The table below gives the layer spacing and band gap of 11 sheets that contain bismuth. All values come from PBE+D3(BJ) calculations carried out in GPAW.

```
crystal                         form  layer spacing (Å)  band gap (eV)
GeSnBi4Te8                  2 layers              13.90           0.00
Sc2Bi2As3I3                 2 layers               9.64           0.00
BiSbTe3                     3 layers              10.09           0.34
BiSbSe3      turned 180°, Se over Sb               9.62           0.40
Bi2Te2S                     3 layers               9.80           0.43
BiAsTeSe2    turned 180°, Te over Bi               9.67           0.45
Bi2Se2S                     2 layers               9.41           0.52
Bi2TeSe2        parallel, Se over Bi              10.07           0.83
BiTeCl                      2 layers               6.30           1.06
BiSbSe2I2                   2 layers               6.73           1.40
BiIO                        3 layers               9.12           1.55
```

The band gap and the layer spacing largely run against each other: where the band gap is larger, the layer spacing is usually smaller. One exception concerns Bi2TeSe2 and BiSbSe3: Bi2TeSe2 has the larger band gap, 0.83 eV compared with 0.40 eV, but its layer spacing, 10.07 Å, is larger than the 9.62 Å of BiSbSe3. The mean band gap is 0.98 eV among the 3 crystals that contain iodine and 0.50 eV among the others.